### Computed surface energy, mean nearest-neighbour distance, minimum direct gap and electron affinity for a set of films that contain arsenic

Here the surface energy, mean nearest-neighbour distance, minimum direct gap and electron affinity of 10 films that contain arsenic are shown. Each value was calculated in CP2K 2026.2, with LDA as the method.

```
crystal           crystal structure    film  surface energy (J/m²)  mean nearest-neighbour distance (Å)  minimum direct gap (eV)  electron affinity (eV)
GaIn2As3(010)                  Imm2  12.6 Å                   0.67                                 2.50                     0.47                     4.4
In2AsP(11-20)                  P3m1   4.2 Å                   0.56                                 2.50                     1.78                     3.8
B3AsN2(100)                    Imm2   7.1 Å                   0.83                                 1.61                     1.53                     4.5
CdAs(001)                      Pbca   8.0 Å                   0.54                                 2.53                     0.77                     4.0
AlInAs2(11-20)                 P3m1   8.3 Å                   0.65                                 2.47                     1.51                     3.9
AlBBiAs(11-20)                  R3m   3.9 Å                   0.72                                 2.16                     1.35                     4.0
In2SbAs(110)                  I-42d   6.7 Å                   0.60                                 2.66                     0.46                     4.7
Al3InBAs5(11-20)                R3m   7.9 Å                   0.65                                 2.32                     1.09                     4.2
BAs(110)                zinc blende  15.3 Å                   1.88                                 2.03                     1.39                     4.9
Ga2AsP(11-20)                  P3m1   3.9 Å                   0.68                                 2.30                     1.79                     4.0
```

When the crystals are compared in pairs, the one with the larger mean nearest-neighbour distance usually has the lower surface energy. The trend does not hold everywhere. Compared with AlInAs2(11-20), GaIn2As3(010) has a larger mean nearest-neighbour distance (2.50 Å against 2.47 Å), but its surface energy is higher (0.67 J/m² against 0.65 J/m²). The smallest mean nearest-neighbour distance in this set, 1.61 Å, belongs to B3AsN2(100), and the largest mean nearest-neighbour distance, 2.66 Å, belongs to In2SbAs(110).